**Mean nearest-neighbour distance and formation energy across crystals that contain nitrogen**

Calculated mean nearest-neighbour distance and formation energy for 8 crystals that contain nitrogen follow. Method: r2SCAN+D3(BJ), program: VASP 6.6.1. The mass column is derived from the formula alone.

| crystal | structure | mean nearest-neighbour distance (Å) | formation energy (eV/atom) | mean atomic mass (u) |
|---|---|---|---|---|
| GaAlN2 | Cmmm | 1.8845 | -1.17 | 31 |
| Ba6AgBiN2 | P-6m2 | 2.8911 | -0.75 | 117 |
| ZnGeN2 | P3m1 | 1.8758 | -0.19 | 42 |
| NaSi2N3 | Cmc2_1 | 1.8168 | -1.33 | 20 |
| Al2AsN | P3m1 | 2.1116 | -0.48 | 36 |
| In2PN | P-6m2 | 2.3090 | 0.60 | 69 |
| ZnSnN2 | P3m1 | 2.0382 | -0.06 | 53 |
| LiSi2N3 | Cmc2_1 | 1.7634 | -1.44 | 18 |

A higher formation energy generally goes with a higher mean atomic mass, though not in every case. ZnGeN2 and Ba6AgBiN2 break the pattern. Formation energy: -0.19 eV/atom for ZnGeN2, -0.75 eV/atom for Ba6AgBiN2. Mean atomic mass: 42 u for ZnGeN2, 117 u for Ba6AgBiN2, so the mean atomic mass of ZnGeN2 is lower. At the top of the formation energy range is In2PN with 0.60 eV/atom. At the bottom is LiSi2N3 with -1.44 eV/atom.